**Table of ionisation energy, band gap and electron affinity for films with (11-20) faces**

The table below lists the ionisation energy, band gap and electron affinity of 18 films with (11-20) faces, all calculated with HSE06 in VASP 6.6.1. Structure relaxation was done separately with r2SCAN before the calculations shown here.

| crystal | crystal structure | film | ionisation energy (eV) | band gap (eV) | electron affinity (eV) |
|---|---|---|---|---|---|
| CaCd2P2(11-20) | P-3m1 | 8.5 Å | 4.64 | 1.38 | 3.3 |
| Zr2HfS6(11-20) | P-3m1 | 7.0 Å | 6.34 | 1.90 | 4.4 |
| ScAlN2(11-20) | R3m | 11.5 Å | 4.75 | 2.89 | 1.9 |
| HgCdTe2(11-20) | P3m1 | 9.2 Å | 5.70 | 1.82 | 3.9 |
| GaIn2Sb2As(11-20) | P3m1 | 8.8 Å | 5.05 | 1.35 | 3.7 |
| Al4GaAsP4(11-20) | R3m | 3.9 Å | 6.39 | 2.92 | 3.5 |
| LaSeF(11-20) | P6_3/mmc | 4.2 Å | 6.46 | 2.75 | 3.7 |
| ZnHgTeSe(11-20) | P3m1 | 6.4 Å | 5.89 | 2.24 | 3.6 |
| Al3GaO6(11-20) | R-3 | 4.9 Å | 8.53 | 5.15 | 3.4 |
| Cd4Te2SeS(11-20) | R3m | 6.6 Å | 6.00 | 2.31 | 3.7 |
| NaYbS2(11-20) | R-3m | 3.9 Å | 6.40 | 4.05 | 2.4 |
| NaSbO3(11-20) | R-3 | 10.7 Å | 8.25 | 3.82 | 4.4 |
| Li5NCl2(11-20) | R-3m | 9.0 Å | 4.13 | 2.52 | 1.6 |
| MgCdAsCl(11-20) | P3m1 | 6.6 Å | 5.50 | 1.45 | 4.0 |
| ZnHgSeS(11-20) | R3m | 6.0 Å | 6.26 | 2.30 | 4.0 |
| KSn2AsBr2(11-20) | P-6m2 | 8.3 Å | 4.42 | 1.05 | 3.4 |
| AlTlAsP(11-20) | P3m1 | 6.2 Å | 5.57 | 1.06 | 4.5 |
| MgZn2Se3(11-20) | P3m1 | 8.1 Å | 6.49 | 3.20 | 3.3 |

Crystals with a higher ionisation energy mostly have a larger band gap as well, although the trend is not strict. One exception to this is Zr2HfS6(11-20), which has a higher ionisation energy than ScAlN2(11-20) (6.34 eV against 4.75 eV), yet its band gap of 1.90 eV is smaller than the 2.89 eV of ScAlN2(11-20).